### Band gap, ionisation energy and mean nearest-neighbour distance for a set of single layers that contain sulfur

The table below gives the calculated band gap, ionisation energy and mean nearest-neighbour distance of 10 single layers that contain sulfur, obtained with PBEsol in VASP.

```
crystal        band gap (eV)  ionisation energy (eV)  mean nearest-neighbour distance (Å)
Sn3S2O4                2.768                     7.5                               2.2032
Ga3Se2S                2.220                     5.9                               2.3904
Ge4SeS3                1.132                     4.5                               2.3990
HfPtS4                 0.804                     6.0                               2.4263
Zr3TiS8                0.617                     6.2                               2.4784
Zr2TiSnS8              0.634                     6.3                               2.4864
TaNbSe2S2I4            1.353                     5.1                               2.5330
HfSn3Se3S5             0.362                     6.2                               2.5705
In3Se2S                1.708                     6.1                               2.5804
In2Sb6Te5Se6S          0.470                     5.4                               2.8046
```

We see no obvious link between mean nearest-neighbour distance and ionisation energy in this set. Ga3Se2S and Ge4SeS3 are close in mean nearest-neighbour distance, 2.3904 Å against 2.3990 Å, but not in ionisation energy, 5.9 eV against 4.5 eV. Of the crystals listed, 3 contain tin. Their mean ionisation energy is 6.7 eV, compared with 5.6 eV for the rest.